## Calculated band gaps of crystals that contain boron

This section reports the band gaps of 12 crystals that contain boron. The values were calculated with the unnamed code, using HSEsol. These calculations start from structures relaxed with a different method, PBEsol. No calculation is involved in the mean atomic mass, which is determined by the formula.

\begin{tabular}{lrrr}
\hline
crystal & structure & mean atomic mass (u) & band gap (eV) \\
\hline
B3Sb2As & P3m1 & 58.48 & 0.9 \\
GaBP2 & P3m1 & 35.62 & 0.7 \\
GaBAs2 & R3m & 57.59 & 0.9 \\
Al2GaInBN5 & R3m & 31.94 & 2.2 \\
ScBO3 & R-3c & 20.75 & 6.3 \\
AlB2N3 & P3m1 & 15.10 & 4.2 \\
NbBC2 & P6\_3mc & 31.93 & 0.0 \\
Ga2InBN4 & P3m1 & 40.14 & 2.0 \\
AlB2Sb2As & P3m1 & 61.17 & 1.2 \\
Al2Ga3BN6 & P3m1 & 29.83 & 4.0 \\
Sc2In2BN5 & Cm & 40.04 & 1.8 \\
ScGa2BN4 & Cm & 31.41 & 3.3 \\
\hline
\end{tabular}

The mean atomic masses roughly run against the band gaps, with the lower mean atomic masses found mostly among the crystals of larger band gap. A counterexample is Ga2InBN4, whose band gap (2.0 eV) is larger than that of NbBC2 (0.0 eV) but whose mean atomic mass (40.14 u) is higher than the value for NbBC2 (31.93 u). Similarly, the results for AlB2Sb2As and GaBP2 do not fit the tendency. With 1.2 eV and 0.7 eV, respectively, the band gap is larger for AlB2Sb2As, but the mean atomic mass of AlB2Sb2As, 61.17 u, is higher than that of GaBP2, 35.62 u. The band gaps range from 0.0 eV for NbBC2 to 6.3 eV for ScBO3. A mean band gap of 3.8 eV is obtained for the 3 crystals that contain scandium, compared with 1.8 eV for the others.